Below are 16 crystals that contain cadmium with their band gaps, as calculated using GPAW 26.7.0 with revPBE. Prior to the calculations, each structure was relaxed with PBEsol. The column for mean atomic mass follows from each formula and is not an output of the calculations. For band gaps, revPBE usually underestimates the measured values.

```
crystal         structure  mean atomic mass (u)  band gap (eV)
Mg2ZnCdO4            C2/m                    36           2.00
Zn2Cd2SeS3           Fmm2                    66           1.41
MgCd3Se2S2           Amm2                    73           1.33
ZnCdSeS        I2_12_12_1                    72           1.30
MgZnCdTe3          P6_3mc                    97           1.17
ZnCdSe2             P-4m2                    84           0.98
GaCdSbS4              I-4                    62           0.92
In2CdSe4             Aem2                    94           0.85
Zn8Cd2TeSeS8           Pm                    61           0.78
CdSe          zinc blende                    96           0.74
Cd2HgTe3            I-4m2                   135           0.34
MgCd2AsP             P3m1                    71           0.28
Cd2Au3               C2/m                   163           0.00
CdCu2Ag            P4/mmm                    87           0.00
CdCuO2             P4/nmm                    52           0.00
CdNi2Si          P6_3/mmc                    64           0.00
```

Sorting by mean atomic mass does not bring the band gaps into any recognisable pattern.